## Results for crystals that contain titanium: effective electron mass, mean nearest-neighbour distance and band gap

This table lists the effective electron mass, mean nearest-neighbour distance and band gap of 6 crystals that contain titanium. All values were calculated with PBEsol in VASP.

| crystal | electron mass (mₑ) | mean nearest-neighbour distance (Å) | band gap (eV) |
|---|---|---|---|
| TiInAu (half-Heusler) | 0.6 | 2.7059 | 0.4 |
| Ba3ZrTi2O9 (Amm2) | 0.7 | 2.0962 | 2.6 |
| LaTiAgO4 (I4mm) | 0.8 | 2.0455 | 1.6 |
| TiHgO3 (R-3c) | 0.4 | 2.0275 | 1.4 |
| TiSn3O8 (P2) | 0.3 | 1.9873 | 2.4 |
| Ti3PbO8 (Cmmm) | 0.4 | 1.9674 | 0.9 |

Knowing the band gap of a crystal in this table does not tell you much about its effective electron mass. Of all crystals here, Ba3ZrTi2O9 has the largest band gap: 2.6 eV. TiInAu has the smallest band gap: 0.4 eV.